Crystals that contain gallium: minimum direct gap and effective electron mass

This table collects calculated minimum direct gap and effective electron mass for 10 crystals that contain gallium, obtained with r2SCAN+D4 as implemented in VASP. Before these calculations, all structures had been relaxed with PBE+D3(BJ). Mean atomic masses were obtained from the formulas, not from the calculations.

```
crystal     structure  minimum direct gap (eV)  electron mass (mₑ)  mean atomic mass (u)
GaSe           P6_3mc                    1.260                0.13                  74.3
Ga2In4Se5S         Cm                    0.864                0.13                  85.5
GaInS2            R3m                    1.380                0.19                  62.2
GaInSeS            Pm                    1.122                0.15                  73.9
GaInTeSe        P-6m2                    0.669                0.10                  97.8
GaInS2          P-6m2                    1.419                0.19                  62.2
GaIn3Se4           Pm                    0.733                0.11                  91.3
Ga3InTeSe3       P3m1                    0.761                0.12                  86.1
Ga3InSe3S        P3m1                    1.111                0.15                  74.1
Ga5InTe6           Cm                    1.024                0.22                 102.4
```

In general, a larger effective electron mass goes with a larger minimum direct gap in this table, though not in every case. For Ga5InTe6 and GaSe, the tendency is reversed. Although Ga5InTe6 has the larger effective electron mass (0.22 mₑ against 0.13 mₑ), its minimum direct gap of 1.024 eV is smaller than that of GaSe, 1.260 eV.